I run PBEsol calculations in VASP 6.6.1 for 9 crystals of space group P2, and the table shows the resulting minimum direct gap and mean nearest-neighbour distance.

```
crystal    minimum direct gap (eV)  mean nearest-neighbour distance (Å)
ScTa2AlO8                      3.8                                1.929
ZrHf2TiO8                      3.0                                2.000
ScCuW2O8                       1.0                                1.899
Si2GeSnO8                      2.9                                1.796
Zr2HfTiO8                      3.0                                2.002
Zr3HfO8                        4.3                                2.038
LaLuTa2O8                      4.1                                1.987
Hf2GeSnO8                      3.2                                1.971
TaAl2BiO8                      1.6                                1.910
```

I see a tendency for the mean nearest-neighbour distance to be larger in crystals whose minimum direct gap is larger. Against this tendency, ScTa2AlO8 has a larger minimum direct gap than ZrHf2TiO8 (3.8 eV against 3.0 eV) and yet a smaller mean nearest-neighbour distance (1.929 Å against 2.000 Å). The minimum direct gap is largest for Zr3HfO8, at 4.3 eV, and smallest for ScCuW2O8, at 1.0 eV.